# Calculated values: transverse speed of sound and elastic constant C13 of crystals that contain aluminium

The following 6 crystals that contain aluminium are shown with transverse speed of sound and elastic constant C13. The calculations used vdW-DF-C09 and were run in SIESTA 5.4.2.

```
crystal,transverse speed of sound (km/s),C13 (GPa)
AlPSe4 (I-4),2.02,28.1
AlGaSe5 (I-4),2.25,14.3
ScAlBi2O6 (R3),2.76,108.8
AlP (wurtzite),4.31,41.6
Al2Ru (I4/mmm),4.51,115.9
Al2PN (R3m),4.53,64.4
```

At 4.53 km/s, the transverse speed of sound of Al2PN is the highest here. The transverse speed of sound of AlPSe4, 2.02 km/s, is the lowest. A higher transverse speed of sound goes with a higher elastic constant C13 in most cases here. Compare AlGaSe5 and AlPSe4. The transverse speed of sound is higher for AlGaSe5 (2.25 km/s) than for AlPSe4 (2.02 km/s). The elastic constant C13 is lower for AlGaSe5 (14.3 GPa) than for AlPSe4 (28.1 GPa). Compare Al2Ru and Al2PN. Their transverse speed of sound is almost equal (4.51 km/s and 4.53 km/s), but their elastic constant C13 is not (115.9 GPa and 64.4 GPa).